**Crystals that contain carbon: Debye temperature and density**

The Debye temperature and density given here for 9 crystals that contain carbon were calculated, with r2SCAN as the method and VASP as the code.

| crystal | structure | elastic Debye temperature (K) | density (g/cm³) |
|---|---|---|---|
| Si7C | P-43m | 731 | 2.51 |
| Si3C | Cmcm | 808 | 2.69 |
| Si3C | Imm2 | 798 | 2.69 |
| Sc3SnC | Pm-3m | 531 | 4.74 |
| ZrAlC2 | P4/mmm | 675 | 5.05 |
| LuYB4C4 | P4/m | 717 | 5.91 |
| Zr2CN | Pmmm | 723 | 6.87 |
| HfCrC2 | P4/mmm | 525 | 9.65 |
| Ta4C3N | Pm-3m | 573 | 14.57 |

Of all entries, Si3C (Cmcm) has the highest Debye temperature (808 K), while HfCrC2 has the lowest (525 K). In most cases, the crystal with the higher Debye temperature has the lower density. Against the tendency, the density of Zr2CN is higher than that of Sc3SnC (6.87 g/cm³ against 4.74 g/cm³), even though Zr2CN has the higher Debye temperature (723 K against 531 K). Sc3SnC and HfCrC2 have nearly the same Debye temperature (531 K and 525 K), but clearly different density: 4.74 g/cm³ against 9.65 g/cm³. If we take only the 3 crystals that contain silicon, the mean Debye temperature is 779 K, compared with 624 K for the remaining ones.